The density, mean nearest-neighbour distance and formation energy of the 9 crystals of space group P-6m2 in the following table are calculated values, obtained with PET-OMat-S as implemented in UPET 0.3.1.

```
crystal,density (g/cm³),mean nearest-neighbour distance (Å),formation energy (eV/atom)
Mg4Te3Se,4.589,2.924,-0.901
LaCeCu2Sn2,7.347,2.847,-0.544
NaLiSe2,3.387,2.685,-0.840
AlInP2,3.732,2.505,-0.115
Al6CoAg,4.248,2.496,-0.059
Cr6GeSn,7.871,2.484,0.187
TaCo4W,13.471,2.465,-0.105
HfCo6Si3Ge3,8.487,2.390,-0.465
Zr2HfN3,9.287,2.285,-1.772
```

- In general, a larger mean nearest-neighbour distance goes along with a lower density in this set.
- This is not without exceptions. Mg4Te3Se, whose mean nearest-neighbour distance of 2.924 Å is larger than that of NaLiSe2 (2.685 Å), has a density of 4.589 g/cm³, which is higher than the 3.387 g/cm³ of NaLiSe2.
- A further exception concerns LaCeCu2Sn2 and AlInP2: LaCeCu2Sn2 has the larger mean nearest-neighbour distance of the two, 2.847 Å against 2.505 Å, yet its density is higher than that of AlInP2, with 7.347 g/cm³ compared with 3.732 g/cm³.
- AlInP2 and Cr6GeSn nearly match in mean nearest-neighbour distance, at 2.505 Å and 2.484 Å, but not in density, where they give 3.732 g/cm³ and 7.871 g/cm³.